## On the maximum gap near the Fermi level and distance to the site's neighbours of point defects in crystals that contain tellurium

We calculated the maximum gap near the Fermi level and distance to the site's neighbours of 12 point defects in crystals that contain tellurium with PBE in the unnamed code. The table reports the results.

\begin{tabular}{lrrrr}
\hline
crystal & crystal structure & defect & max. gap near the Fermi level (eV) & mean distance to neighbours (Å) \\
\hline
Zr2TeSO2 & P2\_1 & N-doped, cell of 24 atoms & 1.40 & 1.9910 \\
Al2TeSe & – & S-doped, sheet, cell of 48 atoms & 1.65 & 2.3955 \\
Zn4Cd2Te3S3 & Cm & Ga-doped, cell of 36 atoms & 0.46 & 2.5707 \\
ZnTe & zinc blende & 3.7\% Al & 1.02 & 2.6882 \\
Zn2CdTe3 & P3m1 & Au-doped, cell of 24 atoms & 0.50 & 2.7455 \\
NbWTe4 & – & Sb-doped, sheet, cell of 36 atoms & 0.46 & 2.8005 \\
BeCdTeSe & P3m1 & Br-doped, cell of 36 atoms & 1.17 & 2.8175 \\
InTe & – & Br-doped, sheet, cell of 36 atoms & 1.15 & 2.9138 \\
Mg2ZnCdTe4 & P1 & Sb-doped, cell of 32 atoms & 0.83 & 3.0797 \\
GeSb2Te4 & R3m & I-doped, cell of 28 atoms & 0.23 & 3.2281 \\
Pb4Te2SeS & Fmmm & 12.5\% Cl & 0.41 & 3.2893 \\
SnPb4Te2Se3 & Cm & I-doped, cell of 30 atoms & 0.29 & 3.4301 \\
\hline
\end{tabular}

The maximum gap near the Fermi level is largest for S-doped Al2TeSe (1.65 eV). It is smallest for I-doped GeSb2Te4 (0.23 eV). As a rule, a larger distance to the site's neighbours goes with a smaller maximum gap near the Fermi level, though the rule need not hold for every pair.

The tendency does not hold for Br-doped InTe and Ga-doped Zn4Cd2Te3S3. Although the distance to the site's neighbours is larger for Br-doped InTe, at 2.9138 Å compared with 2.5707 Å, its maximum gap near the Fermi level of 1.15 eV is larger than the 0.46 eV of Ga-doped Zn4Cd2Te3S3. Sb-doped NbWTe4 and Br-doped BeCdTeSe have nearly the same distance to the site's neighbours, 2.8005 Å and 2.8175 Å. Their maximum gaps near the Fermi level differ clearly, at 0.46 eV and 1.17 eV.